**Mean nearest-neighbour distance and electron affinity of films that contain lutetium**

For each of 16 films that contain lutetium, mean nearest-neighbour distance and electron affinity are given. These were obtained with PBE, run in VASP.

```
crystal               crystal structure                     film  mean nearest-neighbour distance (Å)  electron affinity (eV)
LuGa3O6(0001)                         –   9 Å, Lu at the surface                                 1.95                    1.35
LaLuO3(11-20)                      P3m1                    5.6 Å                                 2.17                    1.50
La2LuYO6(11-20)                    P3m1                    3.8 Å                                 2.17                    1.64
LuF3(11-20)                       P-3m1                    7.7 Å                                 2.13                    1.91
Lu2O3(10-11)                      P-3m1                   10.9 Å                                 2.10                    2.06
LaLu2ScO6(11-20)                      –   8 Å, Sc at the surface                                 2.09                    2.25
Lu2Si2O7(110)                      C2/m                    5.3 Å                                 1.73                    2.81
LuN(001)                              –  10 Å, Lu at the surface                                 2.29                    2.97
LaLuS3(100)                      P2_1/m                   13.7 Å                                 2.69                    3.39
LuY2Ni3Sb3(11-20)                  P3m1                    9.0 Å                                 2.63                    3.48
LuTiClO3(100)                      C2/m                    9.5 Å                                 2.04                    3.59
LuScN2(001)                           –  10 Å, Sc at the surface                                 2.21                    3.64
LuYBiAs(11-20)                      R3m                    6.3 Å                                 2.90                    3.89
Lu2Sc2BiSb2P(11-20)                   –    9 Å, P at the surface                                 2.74                    3.94
Lu2Sc2BiSb2As(11-20)                  –   9 Å, As at the surface                                 2.82                    3.98
Lu2SO2(0001)                          –   12 Å, S at the surface                                 2.36                    4.90
```

A tendency is seen: as the mean nearest-neighbour distance rises, the electron affinity mostly rises with it. Against this trend, the electron affinity of LaLuO3(11-20) (1.50 eV) is smaller than that of Lu2Si2O7(110) (2.81 eV), even though the mean nearest-neighbour distance of LaLuO3(11-20) (2.17 Å) is larger than that of Lu2Si2O7(110) (1.73 Å). A close match in mean nearest-neighbour distance is found for LaLuO3(11-20) and LuScN2(001), at 2.17 Å and 2.21 Å. In electron affinity they are clearly apart, at 1.50 eV and 3.64 eV.